**Crystals that contain titanium: volume per atom, Grüneisen parameter and entropy at 298 K**

Each of the 14 crystals that contain titanium in the table was calculated with PBEsol in VASP 6.6.1, and the rows give the resulting volume per atom, Grüneisen parameter and entropy at 298 K.

```
crystal              volume per atom (Å³)  Grüneisen parameter at 300 K  entropy at 298 K (J/(K·mol of atoms))
Hf2TiC3 (P-3m1)                    11.465                          1.60                                   17.2
HfTi3Ni4Sn4 (P-43m)                17.242                          1.56                                   29.9
Ti4Ni3PtGe4 (P-43m)                15.290                          1.53                                   26.9
Ti4BeRu3 (Im-3m)                   13.838                          1.60                                   24.8
TiNb3C4 (Pm-3m)                    10.756                          1.76                                   15.6
TiSi2C3 (I-4m2)                    11.198                          0.61                                   11.5
Ti2NiPtGe2 (P-4m2)                 16.010                          1.55                                   28.1
ZrTi (P4/mmm)                      19.440                          1.14                                   39.7
Ti3CdC (Pm-3m)                     14.733                          1.28                                   24.6
TiAlRhRu (P4mm)                    13.722                          1.78                                   25.6
TiTa2B6 (R-3m)                      8.832                          1.55                                   12.9
ZrTi3 (Cu3Au type)                 17.988                          1.20                                   37.2
Sc7Ti (P-6m2)                      22.565                          0.89                                   33.6
Ti2TaC2N (P-3m1)                   10.093                          1.80                                   15.8
```

No crystal here exceeds ZrTi in entropy at 298 K, which reaches 39.7 J/(K·mol of atoms), and none falls below TiSi2C3, which comes to 11.5 J/(K·mol of atoms). The entropy at 298 K and the volume per atom move mostly in the same direction: a higher entropy at 298 K usually goes with a larger volume per atom. TiAlRhRu and Ti3CdC go against this tendency: TiAlRhRu has the higher entropy at 298 K (25.6 J/(K·mol of atoms) against 24.6 J/(K·mol of atoms)), yet its volume per atom is smaller, 13.722 Å³ against 14.733 Å³.